### Calculated values for crystals that contain bromine: band gaps

For 8 crystals that contain bromine, the band gaps were computed with VASP using r2SCAN. The values are collected in the table below. Before these calculations, all structures were relaxed with PBE. Unlike the other columns, the mean atomic mass requires no calculation, since it is fixed by the formula.

| crystal | structure | mean atomic mass (u) | band gap (eV) |
|---|---|---|---|
| NaBiBr2F2 | P4mm | 72 | 1.9 |
| SrIBr | P4/nmm | 98 | 3.6 |
| SrSbBr | Fmmm | 96 | 0.0 |
| K3I2Br | P-3m1 | 75 | 4.4 |
| Cs2Pb2I3Br3 | Pmm2 | 130 | 2.0 |
| Rb2BrCl | P4/mmm | 72 | 4.8 |
| Mn2PBr | R3m | 55 | 0.0 |
| Rb2SnBr6 | Fm-3m | 85 | 1.7 |

In this set, knowing the mean atomic mass of a crystal says little about its band gap. Of the crystals listed, 3 contain iodine. Their mean band gap is 3.3 eV, against 1.7 eV for the remainder.